Films that contain phosphorus: surface energy and mean nearest-neighbour distance

The following table gathers the surface energy and mean nearest-neighbour distance of 15 films that contain phosphorus. All values come from calculations with SevenNet-l3i5, carried out in SevenNet 0.13.0.

| crystal | crystal structure | film | surface energy (J/m²) | mean nearest-neighbour distance (Å) |
|---|---|---|---|---|
| Na3PN2O6(010) | Imm2 | 15.7 Å | 0.23 | 1.61 |
| NiP2(001) | C2/c | 12.1 Å | 0.99 | 2.18 |
| In2PN(110) | Pmc2_1 | 16.6 Å | 0.56 | 2.25 |
| WP2(010) | Cmc2_1 | 16.6 Å | 0.79 | 2.28 |
| GaP(11-20) | wurtzite | 5.8 Å | 0.67 | 2.34 |
| WP(110) | I4_1md | 6.8 Å | 1.83 | 2.36 |
| Ga3AsP2(100) | I-4m2 | 5.8 Å | 0.69 | 2.37 |
| BaFe2P2(101) | I4/mmm | 7.2 Å | 1.00 | 2.38 |
| ZrNiP2(100) | P4/nmm | 5.4 Å | 1.44 | 2.40 |
| Ga2InAsP2(010) | Cm | 6.0 Å | 0.63 | 2.41 |
| Mg2PCl(11-20) | P3m1 | 9.9 Å | 0.54 | 2.47 |
| Nb2AsP(010) | Imm2 | 6.8 Å | 2.18 | 2.50 |
| CaAg2P2(100) | I4/mmm | 4.2 Å | 0.60 | 2.50 |
| GaInSbP(11-20) | P3m1 | 6.4 Å | 0.26 | 2.52 |
| BaAgP(11-20) | P6_3/mmc | 11.1 Å | 0.60 | 2.78 |

The surface energy is highest for Nb2AsP(010), where it reaches 2.18 J/m², and lowest for Na3PN2O6(010), where it comes to 0.23 J/m². Within this set of crystals, the surface energy and the mean nearest-neighbour distance vary without any clear connection between them.